For 7 crystals of space group I4/mmm that contain sulfur, we calculated the volume per atom, elastic constant C13, Debye temperature and elastic constant C33 with SevenNet-0 in SevenNet 0.13.0, and the results are listed in the table.

| crystal | volume per atom (Å³) | C13 (GPa) | elastic Debye temperature (K) | C33 (GPa) |
|---|---|---|---|---|
| Nb2S5 | 34.5 | 52.21 | 300.38 | 62.5 |
| CaMg2Sn2S5 | 22.4 | 34.81 | 265.78 | 97.5 |
| Mg5SeS4 | 18.5 | 52.01 | 428.85 | 107.3 |
| Mg4CuS5 | 17.2 | 48.79 | 422.30 | 113.0 |
| La2CuS4 | 21.9 | 58.41 | 272.60 | 142.6 |
| Nd2CuS4 | 21.3 | 60.90 | 255.77 | 159.0 |
| Ba2Hf2SO5 | 16.4 | 73.83 | 425.69 | 251.6 |

The elastic constant C33 runs from 62.5 GPa for Nb2S5 up to 251.6 GPa for Ba2Hf2SO5. You will see that elastic constant C13 and elastic constant C33 tend to rise together: where the elastic constant C13 is higher, the elastic constant C33 is mostly higher as well. A counterexample is Nb2S5, which has a higher elastic constant C13 than Mg4CuS5 (52.21 GPa against 48.79 GPa) and still an elastic constant C33 that is lower (62.5 GPa against 113.0 GPa).